Computed minimum direct gap and mean nearest-neighbour distance in crystals that contain oxygen

For this exercise I calculated the minimum direct gap and mean nearest-neighbour distance of 15 crystals that contain oxygen with PBE+D3(BJ), running VASP, and collected the results in the table below. The formula alone fixes the mean atomic mass, so this column does not depend on the calculations.

| crystal | structure | mean atomic mass (u) | minimum direct gap (eV) | mean nearest-neighbour distance (Å) |
|---|---|---|---|---|
| LiHO | P2_1/m | 8 | 4.72 | 1.2971 |
| SO2 | Pmc2_1 | 21 | 4.27 | 1.5292 |
| ZrP2H2O6 | P-3m1 | 23 | 4.28 | 1.5336 |
| SiO2 | P4_12_12 | 20 | 5.64 | 1.6254 |
| VOF3 | P4_1 | 25 | 3.05 | 1.7290 |
| Al2BiPO8 | P222 | 35 | 1.77 | 1.7356 |
| ZnAl2SiO6 | P-3m1 | 24 | 0.56 | 1.8116 |
| ZrHfSi2O8 | Pmm2 | 38 | 3.02 | 1.8658 |
| VGaHg4O8 | F222 | 75 | 0.86 | 1.8884 |
| GeO2 | I4/m | 35 | 2.71 | 1.8953 |
| MgSn2O3 | Cmm2 | 52 | 1.36 | 2.0745 |
| AuBiO2 | P3m1 | 109 | 0.81 | 2.2323 |
| Na2Bi2SO3 | Imm2 | 68 | 1.61 | 2.3567 |
| LaBiS2O | P4/nmm | 86 | 0.89 | 2.5192 |
| SbBrO | P4/nmm | 73 | 1.98 | 2.5447 |

The minimum direct gap ranges from 0.56 eV for ZnAl2SiO6 up to 5.64 eV for SiO2. On the whole, mean atomic mass falls as minimum direct gap rises in this table, though not in every case.

There are exceptions, such as SbBrO and ZnAl2SiO6: SbBrO has the larger minimum direct gap (1.98 eV against 0.56 eV), yet its mean atomic mass is higher (73 u against 24 u). Averaged over the 4 crystals that contain bismuth, the minimum direct gap is 1.27 eV, against 2.95 eV for the rest.